None of the values below were measured. The density and volume per atom of these 11 elemental crystals were calculated with PBEsol+D3(BJ) in VASP.

| crystal | density (g/cm³) | volume per atom (Å³) |
|---|---|---|
| Al (Immm) | 2.9 | 15.6 |
| Sn (I4_1/amd) | 7.7 | 25.8 |
| Ca (fcc) | 1.7 | 38.3 |
| Ge (P6/mmm) | 6.8 | 17.7 |
| Sb (fcc) | 8.1 | 24.8 |
| Sb (I4/mmm) | 8.1 | 25.1 |
| Rh (hcp) | 12.9 | 13.2 |
| Pt (fcc) | 22.2 | 14.6 |
| I (Cmce) | 5.9 | 35.8 |
| Tc (hcp) | 11.8 | 13.7 |
| Mo (P6/mmm) | 10.0 | 15.9 |

Pt tops the list for density with 22.2 g/cm³, while Ca comes last with 1.7 g/cm³. As a rule, the volume per atom falls as the density rises in this table. The tendency has exceptions, among them Sb (I4/mmm) and Al. Although the density of Sb (I4/mmm) is higher, at 8.1 g/cm³ against 2.9 g/cm³, its volume per atom is larger: 25.1 Å³ against 15.6 Å³. More space per atom would normally mean lower density, but Sb (I4/mmm) is denser than Al because its atoms are heavier on average, at 121.8 u against 27.0 u.